## Point defects in crystals that contain silver: substitution energy and density of states near the Fermi level

Below are substitution energy and density of states near the Fermi level of 7 point defects in crystals that contain silver. All values were calculated with PBE in Quantum ESPRESSO 7.5.

\begin{tabular}{lrrrr}
\hline
crystal & crystal structure & defect & substitution energy (eV) & DOS within 0.4 eV of the Fermi level (states/eV per atom) \\
\hline
LiAg2AsO4 & I-42m & Pb-doped, cell of 32 atoms & -0.8 & 0.097 \\
Zn2Ag3 & R-3m & Hg-doped, cell of 35 atoms & 0.3 & 0.285 \\
ZnAg6Si & Pmm2 & In-doped, cell of 32 atoms & 0.2 & 0.286 \\
Al2Cu2Ag & R3m & Ga-doped, cell of 35 atoms & 0.2 & 0.320 \\
Ag & fcc & Pd-doped, cell of 27 atoms & -0.2 & 0.340 \\
AgOsS3 & R3c & W-doped, cell of 30 atoms & -1.2 & 0.645 \\
ScAg & CsCl type & Ti-doped, cell of 32 atoms & 1.1 & 1.071 \\
\hline
\end{tabular}

Of all crystals here, Ti-doped ScAg has the highest substitution energy and W-doped AgOsS3 the lowest. Here the density of states near the Fermi level says little about the substitution energy.